# Calculated ionisation energy, electron affinity and minimum direct gap for films that contain gallium

Here you find 14 films that contain gallium, each with its ionisation energy, electron affinity and minimum direct gap. These numbers come from WC calculations run in GPAW. The crystal structures had been relaxed with PBEsol before these calculations.

```
crystal          crystal structure                     film  ionisation energy (eV)  electron affinity (eV)  minimum direct gap (eV)
Ga3As2P(100)                Pmn2_1                    4.0 Å                    5.37                   3.729                      1.8
Ga2InP3(010)                  Imm2                    5.9 Å                    5.36                   5.185                      0.8
GaCl2(001)                    Pnna                   14.2 Å                    6.81                   3.157                      3.7
AlGaPN(11-20)                 P3m1                    5.2 Å                    5.36                   4.068                      1.6
Al2GaIn2P5(010)                 Cm                    7.9 Å                    5.45                   4.089                      1.6
AlGaO3(11-20)                  R3c                    9.8 Å                    7.13                   4.848                      2.3
GaPO4(100)                     I-4                    4.9 Å                    8.23                   5.160                      3.1
Ga3InSbAs3(010)                 Cm                    4.2 Å                    5.13                   3.706                      1.6
GaBSb2(11-20)                  R3m                    4.0 Å                    4.91                   3.920                      1.1
Al2GaP3(010)                  Imm2                   11.6 Å                    5.56                   4.384                      1.7
YGa2InN4(010)                    –   12 Å, Y at the surface                    2.99                   2.232                      0.8
GaInS2(100)                 Pmn2_1                    7.5 Å                    5.83                   4.436                      1.4
Ga2O3(100)                    C2/m                   11.9 Å                    7.25                   5.133                      2.1
GaInN2(010)                      –  12 Å, In at the surface                    5.17                   4.614                      0.6
```

Crystals with a larger minimum direct gap mostly have a higher ionisation energy as well. Ga3As2P(100) and GaInS2(100) go against this tendency. With a minimum direct gap of 1.8 eV, Ga3As2P(100) is above GaInS2(100) (1.4 eV), while the ionisation energy of Ga3As2P(100), 5.37 eV, is lower than that of GaInS2(100), 5.83 eV.